For this exercise I calculated the cohesive energies of 11 crystals with the rock-salt structure with r2SCAN, running VASP 6.6.1, and collected the results in the table below. The crystal structures come from an earlier relaxation with AFQMC. The formula alone fixes the mean atomic mass, so this column does not depend on the calculations.

```
crystal	cohesive energy (eV/atom)	mean atomic mass (u)
BeO	5.8	13
MgO	5.2	20
CaO	5.7	28
MgS	4.0	28
MgSe	3.6	52
SrO	5.3	52
CdS	2.7	72
MgTe	3.0	76
BaO	5.2	77
PbS	3.5	120
PbTe	3.0	167
```

I see a tendency for cohesive energy and mean atomic mass to move in opposite directions, with some exceptions. Not every pair fits. The mean atomic mass of PbS is higher than that of CdS (120 u against 72 u), although the cohesive energy of PbS is higher (3.5 eV/atom against 2.7 eV/atom). Take the series BeO 5.8 eV/atom, MgO 5.2 eV/atom, CaO 5.7 eV/atom, SrO 5.3 eV/atom, BaO 5.2 eV/atom. One element goes down its group step by step, yet the cohesive energy does not change in one direction.